**Calculated shear modulus, mean nearest-neighbour distance and bulk modulus of crystals that contain oxygen**

Here we list 13 crystals that contain oxygen together with their shear modulus, mean nearest-neighbour distance and bulk modulus. The values are results of PW91 calculations that we run in SIESTA.

| crystal | shear modulus (GPa) | mean nearest-neighbour distance (Å) | bulk modulus (GPa) |
|---|---|---|---|
| TaInO2 (P-6m2) | 54 | 2.2108 | 104.04 |
| LaO (rock salt) | 67 | 2.5872 | 124.75 |
| SrTi2PbO6 (Fm-3m) | 108 | 2.1383 | 183.88 |
| AlInO3 (R3m) | 86 | 1.9644 | 176.94 |
| SnPbO3 (cubic perovskite) | 77 | 2.2486 | 138.45 |
| MgO (zinc blende) | 42 | 2.0052 | 108.06 |
| Mg2ZnCdO4 (P4mm) | 70 | 2.1240 | 136.97 |
| Ba3In2Cl2O5 (I4/mmm) | 29 | 2.4794 | 63.62 |
| MgO (P6_3/mmc) | 55 | 2.0455 | 111.77 |
| CdO (zinc blende) | 20 | 2.2270 | 98.87 |
| MgZnIn4O8 (F-43m) | 56 | 2.1072 | 135.09 |
| BaCaTi2O6 (P4mm) | 36 | 2.0450 | 99.20 |
| Li2TaNbO6 (R3) | 44 | 1.9457 | 86.77 |

In most cases, a higher bulk modulus goes together with a higher shear modulus. The tendency does not hold for BaCaTi2O6 and Li2TaNbO6. With 99.20 GPa against 86.77 GPa, BaCaTi2O6 has the higher bulk modulus, yet its shear modulus (36 GPa) is lower than that of Li2TaNbO6 (44 GPa). At the top of the range for bulk modulus stands SrTi2PbO6 with 183.88 GPa. At the bottom stands Ba3In2Cl2O5 with 63.62 GPa.